### Calculated volume per atom, effective hole mass and minimum direct gap of crystals that contain aluminium

This table collects calculated volume per atom, effective hole mass and minimum direct gap for 6 crystals that contain aluminium, obtained with PBEsol as implemented in Quantum ESPRESSO 7.5.

```
crystal             volume per atom (Å³)  hole mass (mₑ)  minimum direct gap (eV)
ZnAlInTe2S2 (C2)                    26.7           0.291                    0.945
AlGaIn2P4 (P-4m2)                   22.6           0.204                    1.250
Al2Ga3As2P3 (Imm2)                  21.2           0.209                    1.355
Al3BAs2P2 (P3m1)                    19.3           0.293                    0.592
AlGaS3 (R-3)                        17.5           0.601                    1.801
ScAlGa2N4 (Pm)                      11.8           1.374                    2.783
```

The volume per atom ranges from 11.8 Å³ for ScAlGa2N4 to 26.7 Å³ for ZnAlInTe2S2. In general, a larger effective hole mass goes with a smaller volume per atom in this table, though not in every case. This does not hold for ZnAlInTe2S2 and AlGaIn2P4. The effective hole mass of ZnAlInTe2S2 is larger (0.291 mₑ against 0.204 mₑ), while its volume per atom is larger (26.7 Å³ against 22.6 Å³). A close match in effective hole mass does not mean a close match in volume per atom: ZnAlInTe2S2 and Al3BAs2P2 have 0.291 mₑ and 0.293 mₑ, but 26.7 Å³ and 19.3 Å³.